### A table of bulk modulus, formation energy, Young's modulus and mean nearest-neighbour distance for crystals that contain silver

The bulk modulus, formation energy, Young's modulus and mean nearest-neighbour distance shown below were not measured but calculated, with PET-OMAD-S in UPET, for 13 crystals that contain silver.

| crystal | structure | bulk modulus (GPa) | formation energy (eV/atom) | Young's modulus (GPa) | mean nearest-neighbour distance (Å) |
|---|---|---|---|---|---|
| Ag3PtSn4 | P2/m | 79 | -0.141 | 57.70 | 2.7497 |
| Cu2AgIr | P3m1 | 183 | 0.173 | 171.10 | 2.5736 |
| Sc2CuAgS4 | I-42m | 70 | -1.154 | 34.78 | 2.3477 |
| Hf2AgN3 | R-3m | 187 | -1.305 | 210.71 | 2.1169 |
| Hf4ZnAl2Ga4Ag | P-1 | 119 | -0.411 | 185.97 | 2.7157 |
| AgAu3Hg4Te4I4 | Pm | 26 | -0.143 | 23.66 | 2.7145 |
| Al2Ag2SeS3 | C2 | 67 | -0.710 | 49.23 | 2.3400 |
| Cu3AgI4 | P-43m | 44 | -0.252 | 30.72 | 2.6141 |
| AgAuI2 | P3m1 | 40 | -0.139 | 16.58 | 2.7713 |
| Na4AlAgSn2 | C2/m | 22 | -0.129 | 34.36 | 2.9571 |
| InAgS2 | I-42d | 61 | -0.431 | 42.58 | 2.4870 |
| Li4Cu3AgS4 | I-42m | 70 | -0.717 | 80.17 | 2.3951 |
| La4AlAgSn2 | C2/m | 61 | -0.624 | 58.50 | 3.0466 |

Reading down the column, we find that the formation energy is highest for Cu2AgIr, at 0.173 eV/atom, and lowest for Hf2AgN3, at -1.305 eV/atom. The mean nearest-neighbour distance and the formation energy generally go up together here: where the mean nearest-neighbour distance is larger, the formation energy is usually higher too. The comparison of La4AlAgSn2 with Cu2AgIr goes against the trend. Although La4AlAgSn2 has the larger mean nearest-neighbour distance of the two, 3.0466 Å rather than 2.5736 Å, its formation energy is lower: -0.624 eV/atom against 0.173 eV/atom.

Calculations like these cannot tell us whether every one of these crystals can actually be made, and some of them exist only on paper.